# Computed minimum optical phonon frequency, longitudinal speed of sound and elastic constant C13 across crystals of space group I4/mmm that contain gold

The table below lists the minimum optical phonon frequency, longitudinal speed of sound and elastic constant C13 of 8 crystals of space group I4/mmm that contain gold, all calculated with PBEsol in the unnamed code.

```json
[
  {"crystal": "Nb8Au", "min. optical phonon at Γ (cm⁻¹)": 99, "longitudinal speed of sound (km/s)": 5.129, "C13 (GPa)": 144.86},
  {"crystal": "Ta8Au", "min. optical phonon at Γ (cm⁻¹)": 84, "longitudinal speed of sound (km/s)": 4.250, "C13 (GPa)": 170.56},
  {"crystal": "InCuAu2", "min. optical phonon at Γ (cm⁻¹)": 67, "longitudinal speed of sound (km/s)": 3.385, "C13 (GPa)": 137.06},
  {"crystal": "AgAuSn", "min. optical phonon at Γ (cm⁻¹)": 39, "longitudinal speed of sound (km/s)": 3.336, "C13 (GPa)": 84.79},
  {"crystal": "V8Au", "min. optical phonon at Γ (cm⁻¹)": 117, "longitudinal speed of sound (km/s)": 5.952, "C13 (GPa)": 151.64},
  {"crystal": "LiAu8", "min. optical phonon at Γ (cm⁻¹)": 61, "longitudinal speed of sound (km/s)": 3.290, "C13 (GPa)": 142.54},
  {"crystal": "NiAuSn", "min. optical phonon at Γ (cm⁻¹)": 64, "longitudinal speed of sound (km/s)": 3.712, "C13 (GPa)": 109.62},
  {"crystal": "Cu2AgAu", "min. optical phonon at Γ (cm⁻¹)": 98, "longitudinal speed of sound (km/s)": 4.025, "C13 (GPa)": 148.64}
]
```

Of all entries, AgAuSn has the lowest minimum optical phonon frequency and V8Au the highest, at 39 cm⁻¹ and 117 cm⁻¹ respectively. There is a general trend in the table for the minimum optical phonon frequency to be higher where the longitudinal speed of sound is higher. An example that goes the other way: the longitudinal speed of sound of Ta8Au (4.250 km/s) is higher than that of Cu2AgAu (4.025 km/s), and still Ta8Au has a lower minimum optical phonon frequency, 84 cm⁻¹ compared with 98 cm⁻¹. The minimum optical phonon frequency decreases step by step through V8Au 117 cm⁻¹, Nb8Au 99 cm⁻¹, Ta8Au 84 cm⁻¹, a series in which only one element changes, down a single group.